**Crystals that contain oxygen: effective electron mass and volume per atom**

This entry collects 11 crystals that contain oxygen. For each one I list the effective electron mass and volume per atom, calculated in VASP at the PBEsol+U level.

\begin{tabular}{lrrr}
\hline
crystal & structure & electron mass (mₑ) & volume per atom (Å³) \\
\hline
In6TeO12 & R-3 & 0.17 & 12.36 \\
GeSn3O8 & P2/m & 0.18 & 11.56 \\
Mg5ZnO6 & C2/m & 0.33 & 9.29 \\
Ba3ZnP2O & P4/mmm & 0.42 & 30.01 \\
MgAs2O6 & C2/m & 0.42 & 12.44 \\
SiGeO4 & F-43m & 0.48 & 19.28 \\
SnSiO4 & F-43m & 0.49 & 22.39 \\
MnO2 & P4\_2nm & 0.52 & 9.37 \\
CaTiO3 & cubic perovskite & 0.59 & 11.61 \\
SrTiO3 & cubic perovskite & 0.60 & 12.08 \\
LiCoO2 & R-3m & 1.57 & 7.83 \\
\hline
\end{tabular}

Of all rows, LiCoO2 shows the largest effective electron mass, at 1.57 mₑ. The smallest effective electron mass belongs to In6TeO12, at 0.17 mₑ. I checked whether the effective electron mass tracks the volume per atom, and in this set it does not in any clear way.